## Table of band gap and electron affinity for films with (11-20) faces

For 14 films with (11-20) faces I calculated the band gap and electron affinity with PBE, using PySCF. The results are in the table below. Before these calculations, the structures had been relaxed with PBEsol.

| crystal | crystal structure | film | band gap (eV) | electron affinity (eV) |
|---|---|---|---|---|
| Cs2BrCl(11-20) | R-3m | 7.5 Å | 3.689 | 1.43 |
| K2BrCl(11-20) | R-3m | 6.8 Å | 3.845 | 1.62 |
| In5As4P(11-20) | R3m | 4.3 Å | 1.604 | 3.44 |
| SnPbTeS(11-20) | R3m | 8.6 Å | 0.825 | 3.53 |
| Cd2TeS(11-20) | – | 8 Å, Te at the surface | 2.017 | 3.56 |
| GeSnTeSe(11-20) | R3m | 4.2 Å | 0.843 | 3.82 |
| ZnCdHgSe3(11-20) | P3m1 | 4.2 Å | 1.807 | 3.86 |
| BiSbTe(11-20) | P3m1 | 6.6 Å | 0.316 | 3.88 |
| GeTe(11-20) | R3m | 4.2 Å | 0.464 | 3.95 |
| InBP2(11-20) | R3m | 5.4 Å | 0.216 | 4.04 |
| GeSnPCl(11-20) | R3m | 7.8 Å | 0.454 | 4.11 |
| Cd2PCl(11-20) | P3m1 | 6.5 Å | 1.271 | 4.12 |
| HgSe(11-20) | wurtzite | 8.7 Å | 0.788 | 4.62 |
| AlInP2(11-20) | R3m | 6.0 Å | 0.595 | 4.96 |

Crystals with a larger electron affinity mostly have a smaller band gap, though not in every case. Cd2PCl(11-20) does not fit the trend. Compared with BiSbTe(11-20), its electron affinity is larger (4.12 eV against 3.88 eV), while its band gap is larger (1.271 eV against 0.316 eV).

Averaged over the 4 crystals that contain chlorine, the electron affinity is 2.82 eV, against 3.97 eV for the rest. ZnCdHgSe3(11-20) and BiSbTe(11-20) have nearly the same electron affinity (3.86 eV and 3.88 eV), but clearly different band gaps (1.807 eV and 0.316 eV). Of all entries, AlInP2(11-20) has the largest electron affinity, at 4.96 eV, and Cs2BrCl(11-20) has the smallest, at 1.43 eV.